The minimum direct gaps of the 6 crystals that contain lanthanum in the following table are calculated values, obtained with HLE17 as implemented in VASP 6.6.1. The calculations start from structures that had already been relaxed with HSE06. The mean atomic mass listed in the table is not a result of the calculations but follows directly from the chemical formula.

```
crystal	minimum direct gap (eV)	mean atomic mass (u)
LaYO3 (cubic perovskite)	0.943	55
LaNbO4 (C2/c)	3.126	49
LaTaO4 (Cmc2_1)	2.947	64
LaAlO3 (cubic perovskite)	2.586	43
LaAuO2 (Pnnm)	2.138	92
Ba2LaTaO6 (C2/m)	3.495	69
```

No evident connection between the mean atomic mass and the minimum direct gap emerges from these data. The minimum direct gap ranges from 0.943 eV for LaYO3 up to 3.495 eV for Ba2LaTaO6.